The table below lists the density of states near the Fermi level and surface energy of 6 films that contain germanium, which I calculated with PBEsol in VASP.

```
crystal	crystal structure	film	DOS within 0.2 eV of the Fermi level (states/eV per atom)	surface energy (J/m²)
IrRuGe2(010)	Pmn2_1	11.8 Å	0.567	2.43
NbWSi3Ge(010)	Amm2	6.9 Å	0.733	2.25
TaGe2(001)	Fddd	4.4 Å	0.571	1.70
Ni2SiGe(001)	P2_1/m	11.3 Å	0.429	1.65
Cu3Ge(100)	Pmmn	6.2 Å	0.388	1.19
Si3Ge2C(11-20)	P3m1	5.5 Å	0.409	0.83
```

In general, the surface energy is higher where the density of states near the Fermi level is higher, though not in every case. The tendency does not hold for NbWSi3Ge(010) and IrRuGe2(010). The density of states near the Fermi level of NbWSi3Ge(010) is higher (0.733 states/eV per atom, against 0.567 states/eV per atom for IrRuGe2(010)). Its surface energy is lower (2.25 J/m², against 2.43 J/m²). The density of states near the Fermi level ranges from 0.388 states/eV per atom for Cu3Ge(100) to 0.733 states/eV per atom for NbWSi3Ge(010). A similar density of states near the Fermi level does not imply a similar surface energy, as IrRuGe2(010) and TaGe2(001) show: their densities of states near the Fermi level are 0.567 states/eV per atom and 0.571 states/eV per atom, their surface energies 2.43 J/m² and 1.70 J/m².